The following table holds calculated values. It gives the maximum zone-centre phonon frequency without LO shift, Young's modulus and elastic constant C44 for 12 crystals of space group P3m1. The calculations used SevenNet-0+D3(BJ) in SevenNet.

\begin{tabular}{lrrr}
\hline
crystal & max. phonon at Γ, no LO shift (cm⁻¹) & Young's modulus (GPa) & C44 (GPa) \\
\hline
AlGa3In2Sb6 & 288.50 & 38 & 13.28 \\
GaInTeSe & 239.15 & 22 & 3.91 \\
In2TeSe & 219.48 & 21 & 2.53 \\
TiSnS4 & 340.04 & 45 & 5.70 \\
Al4TeSe2S & 471.78 & 38 & 8.63 \\
HfSn3SeS7 & 332.21 & 47 & 8.70 \\
ZnCdHgTe3 & 166.05 & 25 & 8.34 \\
YScInN3 & 546.32 & 203 & 76.46 \\
YScAlN3 & 696.34 & 250 & 114.59 \\
Ga4Te2SeS & 276.47 & 29 & 7.48 \\
YScGaN3 & 612.91 & 198 & 91.62 \\
GaTlSeS & 250.77 & 32 & 7.18 \\
\hline
\end{tabular}

As a rule, a higher Young's modulus goes with a higher elastic constant C44 in this table. Compare TiSnS4 with ZnCdHgTe3. The Young's modulus is higher for TiSnS4 (45 GPa against 25 GPa). The elastic constant C44 is lower for TiSnS4 (5.70 GPa against 8.34 GPa). This runs against the tendency. Of the crystals in the table, 3 contain yttrium. For these, the elastic constant C44 averages 94.22 GPa. For the rest, it averages 7.31 GPa. The calculations do not settle whether all of these crystals can be made. Some of them are purely hypothetical.